This table gathers calculated values of minimum direct gap and density for 11 crystals of three elements. The calculations used PBE and were run in CP2K 2026.2. PBE usually gives volumes slightly larger than measured, and so densities slightly too low.

```
crystal             minimum direct gap (eV)  density (g/cm³)
Sn2PbC3 (P3m1)                        0.379              7.5
Zr3HfSe8 (I-42m)                      0.714              6.1
Y4GaN5 (R-3m)                         1.149              6.0
CaCdO2 (P4/mmm)                       0.993              5.5
Zr2SN2 (P6_3/mmc)                     1.617              5.4
NaSbN2 (R-3m)                         1.212              5.4
ZrTiO4 (Pc)                           2.822              5.0
LiAsSe2 (R-3m)                        1.160              4.7
Ca3ReH7 (P6_3/mmc)                    1.432              3.6
AsPS4 (I-4)                           1.173              2.5
ZrTi2O6 (C2)                          3.731              2.4
```

The density is highest for Sn2PbC3 (7.5 g/cm³) and lowest for ZrTi2O6 (2.4 g/cm³). The density and the minimum direct gap broadly move in opposite directions: where the density is higher, the minimum direct gap is mostly smaller. For Zr2SN2 and AsPS4 the pattern is reversed: Zr2SN2 leads in density (5.4 g/cm³ against 2.5 g/cm³), yet its minimum direct gap is larger (1.617 eV against 1.173 eV).